For 13 crystals that contain calcium, volume per atom, formation energy and density of states near the Fermi level were calculated with PBE using the unnamed plane-wave code. The results are given below. The column for mean atomic mass is derived from the composition alone.

| crystal | structure | volume per atom (Å³) | mean atomic mass (u) | formation energy (eV/atom) | DOS within 0.2 eV of the Fermi level (states/eV per atom) |
|---|---|---|---|---|---|
| BaCaCd4Sb4 | P2/m | 31.47 | 111 | -0.51 | 0.030 |
| CaY6Au | P-6m2 | 30.22 | 96 | 0.01 | 1.886 |
| CaSb2 | P2_1/m | 28.79 | 95 | -0.62 | 0.335 |
| CaAg4As2 | R-3m | 20.27 | 89 | -0.30 | 0.109 |
| CaZn2Sb2 | P-3m1 | 26.11 | 83 | -0.45 | 0.042 |
| CaCdGeSe3 | P-6 | 27.14 | 77 | -0.65 | 0.447 |
| BaCaGa4 | Pmmm | 26.69 | 76 | -0.47 | 0.488 |
| CaLi4LaGe4 | C2/m | 20.45 | 50 | -0.54 | 0.308 |
| CaLaRu2O6 | Fm-3m | 12.32 | 48 | -1.82 | 0.550 |
| Ca2RuSnO6 | P4/mmm | 12.73 | 40 | -1.83 | 0.291 |
| CaSi2 | R-3m | 21.96 | 32 | -0.39 | 0.169 |
| CaHfH6 | R-3m | 7.63 | 28 | -0.29 | 0.055 |
| Na4Ca2CS2 | P4/mmm | 23.27 | 28 | -0.25 | 0.975 |

Of all entries, BaCaCd4Sb4 has the largest volume per atom, 31.47 Å³, and CaHfH6 the smallest, 7.63 Å³. The data show a tendency for a higher mean atomic mass to go with a larger volume per atom. CaLaRu2O6 and Na4Ca2CS2 deviate from this tendency. CaLaRu2O6 has the higher mean atomic mass of the two (48 u against 28 u), yet its volume per atom is smaller than that of Na4Ca2CS2 (12.32 Å³ against 23.27 Å³). CaAg4As2 and BaCaGa4 also run counter to the tendency. Of the two, CaAg4As2 has the higher mean atomic mass (89 u versus 76 u), while its volume per atom is smaller (20.27 Å³ versus 26.69 Å³). Of the crystals in the table, 3 contain antimony. Their mean volume per atom is 28.79 Å³, compared with 20.27 Å³ for the others.

Volumes obtained with PBE are usually slightly larger than measured ones. The densities are correspondingly slightly too low.